## Calculated ionisation energy and band gap of films with (101) faces

For 6 films with (101) faces I calculated the ionisation energy and band gap with PBE, running the calculations in Quantum ESPRESSO 7.5. The table lists the results. The structures used here had already been relaxed with PBEsol.

<table>
<tr><th>crystal</th><th>film</th><th>ionisation energy (eV)</th><th>band gap (eV)</th></tr>
<tr><td>Ge3Se2O4(101)</td><td>7 Å, Se at the surface</td><td>5.24</td><td>0.691</td></tr>
<tr><td>Ge3S2O4(101)</td><td>7 Å, S at the surface</td><td>6.24</td><td>1.088</td></tr>
<tr><td>Ti2SeO3(101)</td><td>10 Å, Se at the surface</td><td>6.34</td><td>0.910</td></tr>
<tr><td>TiO2(101)</td><td>10 Å, O at the surface</td><td>6.71</td><td>2.153</td></tr>
<tr><td>Ti2SO3(101)</td><td>10 Å, S at the surface</td><td>7.21</td><td>1.568</td></tr>
<tr><td>GeO2(101)</td><td>7 Å, O at the surface</td><td>7.29</td><td>2.310</td></tr>
</table>

I see a tendency for crystals with a larger band gap to have a higher ionisation energy too, with some exceptions. Against this tendency, the ionisation energy of Ge3S2O4(101) (6.24 eV) is lower than that of Ti2SeO3(101) (6.34 eV), although Ge3S2O4(101) has a larger band gap (1.088 eV against 0.910 eV). The band gap ranges from 0.691 eV for Ge3Se2O4(101) up to 2.310 eV for GeO2(101).